Net spin moments per atom of crystals with the half-Heusler structure

The table lists 11 crystals with the half-Heusler structure together with their net spin moments per atom, as calculated with PBE in FLEUR MaX-R8.1. Unlike the other columns, the mean atomic mass comes straight from the formula rather than from the calculations.

| crystal | net moment per atom (μB) | mean atomic mass (u) |
|---|---|---|
| VNiSi | 0.305 | 46 |
| MoSO | 0.667 | 48 |
| MnCoAs | 1.000 | 63 |
| TiFeSn | 0.509 | 74 |
| MnCoSb | 1.003 | 79 |
| HfCoSi | 0.276 | 89 |
| TbNiSb | 2.001 | 113 |
| ErNiSb | 0.924 | 116 |
| MnPtSb | 1.348 | 124 |
| GdPtBi | 2.332 | 187 |
| DyPtBi | 1.616 | 189 |

As a rough rule here, the larger the net spin moment per atom, the higher the mean atomic mass. MoSO and HfCoSi go against this. The net spin moment per atom of MoSO is larger (0.667 μB versus 0.276 μB), but its mean atomic mass, 48 u, is lower than the 89 u of HfCoSi. The same happens with MnCoSb and ErNiSb. At 1.003 μB, MnCoSb has the larger net spin moment per atom (0.924 μB for ErNiSb), and still its mean atomic mass of 79 u is lower than the 116 u found for ErNiSb. Averaged over the 3 crystals that contain platinum, the net spin moment per atom is 1.765 μB. The other crystals average 0.836 μB.